The table below gives the band gaps of 10 crystals of space group P-42m, calculated with LAK in VASP. The crystal structures had been relaxed beforehand with PBEsol. Unlike the other columns, the mean atomic mass is taken from the formula rather than from the calculations.

| crystal | band gap (eV) | mean atomic mass (u) |
|---|---|---|
| Tl5CuSe8 | 0.0 | 122.7 |
| YAlGa2N4 | 2.3 | 38.9 |
| AlGa2AsN4 | 0.0 | 37.2 |
| ScAl2GaN4 | 3.9 | 28.1 |
| Ga5CuSe8 | 1.2 | 74.6 |
| MgCd2Cu3P4 | 0.0 | 56.4 |
| In5CuSe8 | 0.7 | 90.7 |
| ScAl2InN4 | 3.1 | 33.7 |
| YAl2GaN4 | 2.7 | 33.6 |
| ScAlGa2N4 | 3.4 | 33.4 |

Down the group, the band gap becomes smaller at each step, as the series Ga5CuSe8 1.2 eV, In5CuSe8 0.7 eV, Tl5CuSe8 0.0 eV shows. There is a general tendency for the band gap to be smaller where the mean atomic mass is higher. This does not hold for Ga5CuSe8 and AlGa2AsN4. The mean atomic mass of Ga5CuSe8 is higher, at 74.6 u against 37.2 u, but its band gap is larger, at 1.2 eV against 0.0 eV. Of the crystals in the table, 3 contain scandium. Their mean band gap is 3.5 eV, while that of the others is 1.0 eV.